This entry holds the density, mean nearest-neighbour distance and formation energy of 8 crystals of space group P4/mbm, as calculated with PBEsol in VASP 6.6.1. The mean atomic mass needs no calculation, since it follows from the formula of each crystal.

```
crystal    density (g/cm³)  mean nearest-neighbour distance (Å)  mean atomic mass (u)  formation energy (eV/atom)
YB2C2                  4.5                                1.746                  26.9                      −0.502
TiNb2Si2               6.3                                2.504                  58.0                      −0.831
NaScI2N2               3.4                                2.272                  58.3                      −0.926
CsGeI3                 4.8                                3.149                 117.2                      −1.017
MoSO6                  4.3                                1.746                  28.0                      −1.055
CrOsO6                 5.9                                1.830                  42.3                      −1.221
Sr2MgWO6               6.3                                2.053                  47.9                      −2.687
La2AlGaO6              7.0                                2.027                  47.1                      −3.125
```

Crystals with a higher mean atomic mass tend to have a larger mean nearest-neighbour distance as well, though not in every case. For NaScI2N2 and TiNb2Si2 the order is different: NaScI2N2 has the higher mean atomic mass (58.3 u versus 58.0 u), while its mean nearest-neighbour distance (2.272 Å) is smaller than that of TiNb2Si2 (2.504 Å).